**On the maximum gap near the Fermi level and distance to the site's neighbours of point defects in crystals that contain zinc**

PBEsol calculations in the unnamed plane-wave code give the maximum gap near the Fermi level and distance to the site's neighbours shown below for 14 point defects in crystals that contain zinc.

```
crystal      crystal structure                                                                 defect  max. gap near the Fermi level (eV)  mean distance to neighbours (Å)
ZnTe                  wurtzite                                             Ca-doped, cell of 36 atoms                                 1.2                           2.9468
Mg2Zn3S5                   R3m                                                               6.67% Br                                 2.1                           2.6804
Zn3Al2Se6                   R3                                             Sc-doped, cell of 44 atoms                                 1.8                           2.6392
Cu2ZnSnS4                  I-4                                             As-doped, cell of 32 atoms                                 0.2                           2.4848
Zn2SeS                     R3m                                             Mg-doped, cell of 28 atoms                                 1.5                           2.4800
ZnGa2S4                      –                                      Al-doped, sheet, cell of 28 atoms                                 1.3                           2.4205
MgZn4Te2Se3                 Cm                                                               16.7% As                                 1.1                           2.3930
Zn2GaAgSe4               I-42m                                              P-doped, cell of 32 atoms                                 0.7                           2.3328
Zn3HgS4                     Pm                        8.33% Al, +2% biaxial strain in the (010) plane                                 0.8                           2.3162
Mg3Zn2O5                  R-3m                                                                6.67% F                                 1.9                           2.2541
ZnSiO3                     R-3                                             In-doped, cell of 40 atoms                                 3.2                           2.1059
MgZnO2                    C2/m                                             Ga-doped, cell of 24 atoms                                 1.6                           2.0827
MgZn3O4                     Cm  Mn-doped, −2.4% biaxial strain in the (11-20) plane, cell of 32 atoms                                 0.3                           2.0007
ZnO                   wurtzite                                                               4.17% Al                                 0.7                           1.7999
```

Sorting by the maximum gap near the Fermi level gives no clear trend in the distance to the site's neighbours. Mean distance to the site's neighbours: 2.0487 Å for the 5 crystals that contain oxygen, 2.5215 Å for the others. With 2.9468 Å, Ca-doped ZnTe tops the table in distance to the site's neighbours. At the bottom is ZnO with 4.17% Al, with 1.7999 Å.